**A look at mean nearest-neighbour distance and effective electron mass in sheets that contain silicon**

The table below gathers 7 sheets that contain silicon and gives their mean nearest-neighbour distance and effective electron mass, all calculated with PBEsol in GPAW 26.7.0.

\begin{tabular}{lrr}
\hline
crystal & mean nearest-neighbour distance (Å) & electron mass (mₑ) \\
\hline
InSiTeS2 & 2.3211 & 0.477 \\
In2Si2Te5S & 2.4622 & 0.325 \\
InSiTe3 & 2.5659 & 0.303 \\
SiS2 & 2.1553 & 0.275 \\
InSiS3 & 2.2477 & 0.260 \\
SiGe5P6 & 2.3267 & 0.257 \\
SiAs & 2.3603 & 0.233 \\
\hline
\end{tabular}

In this set of crystals, the effective electron mass does not appear to depend in any clear way on the mean nearest-neighbour distance. With a mean nearest-neighbour distance of 2.3211 Å for InSiTeS2 and 2.3267 Å for SiGe5P6, the two crystals are nearly matched, but their effective electron mass is not, at 0.477 mₑ and 0.257 mₑ. The mean nearest-neighbour distance spans a range from 2.1553 Å for SiS2 up to 2.5659 Å for InSiTe3.